The table gives calculated values of the density of states near the Fermi level and defect formation energy for 14 point defects in crystals that contain carbon. The calculations were done in VASP with PBE.

\begin{tabular}{lrrrr}
\hline
crystal & crystal structure & defect & DOS within 0.4 eV of the Fermi level (states/eV per atom) & defect formation energy (eV) \\
\hline
Nb4PC2S & P-6m2 & C vacancy, +2.4\% biaxial strain in the (0001) plane, cell of 31 atoms & 0.39 & 1.409 \\
ZrHfCN & R3m & N-on-C antisite, +2\% biaxial strain in the (0001) plane, cell of 28 atoms & 0.26 & -1.505 \\
Hf3TaNb2C6 & P-3m1 & Hf vacancy (site 2 of 2), cell of 35 atoms & 0.26 & 6.628 \\
Ti3Al2Mo3C4 & P3m1 & Ti vacancy (site 2 of 3), cell of 47 atoms & 0.41 & 3.631 \\
SnGeSiC & P3m1 & Sn-on-Ge antisite, cell of 36 atoms & 0.11 & 0.990 \\
V3CN2 & P-3m1 & V vacancy (next to 6 N), cell of 23 atoms & 0.65 & 1.590 \\
Ta6C2N & P312 & C vacancy (site 2 of 2), cell of 26 atoms & 0.38 & 2.311 \\
ZrHf2CN2 & I4/mmm & C vacancy, cell of 29 atoms & 0.30 & 1.687 \\
MoC & WC type & H interstitial, cell of 37 atoms & 0.20 & 0.664 \\
Nb2AlC & P6\_3/mmc & C interstitial, −0.75\% biaxial strain in the (0001) plane, cell of 33 atoms & 0.38 & 1.067 \\
TiMoC2 & R-3m & Ti-on-Mo antisite, cell of 28 atoms & 0.36 & -1.823 \\
Zr2CN & P4/mmm & Zr vacancy (next to 6 N), cell of 47 atoms & 0.22 & 3.154 \\
Si4GeC3 & P-43m & Si interstitial, cell of 33 atoms & 0.08 & 2.336 \\
Hf2CS & R-3m & S vacancy, cell of 27 atoms & 0.31 & 3.253 \\
\hline
\end{tabular}

No clear tendency links the density of states near the Fermi level to the defect formation energy in these results.